### Lattice parameter b and mean nearest-neighbour distance of crystals of space group Pmmm that contain arsenic

CP2K 2026.2 calculations with PBE provided the lattice parameter b and mean nearest-neighbour distance of the 8 crystals of space group Pmmm that contain arsenic in the table.

| crystal | b (Å) | mean nearest-neighbour distance (Å) |
|---|---|---|
| AlCuPbAs2 | 5.19 | 2.657 |
| AlCuGeAs2 | 3.79 | 2.593 |
| Sc2ZrAs2Se2 | 5.43 | 2.705 |
| Ta3As5 | 4.50 | 2.740 |
| MgAlCuAs2 | 4.39 | 2.584 |
| ZnAlCuAs2 | 3.86 | 2.567 |
| Sc2ZrAs2S2 | 5.34 | 2.623 |
| Sc2ZrAs2SeS | 5.35 | 2.663 |

The largest and smallest values of the lattice parameter b are those of Sc2ZrAs2Se2 (5.43 Å) and AlCuGeAs2 (3.79 Å). The mean nearest-neighbour distance and the lattice parameter b tend to increase together across the table. Contrary to this tendency, the lattice parameter b of Ta3As5 (4.50 Å) is smaller than that of Sc2ZrAs2S2 (5.34 Å), even though the mean nearest-neighbour distance of Ta3As5 (2.740 Å) is larger than that of Sc2ZrAs2S2 (2.623 Å).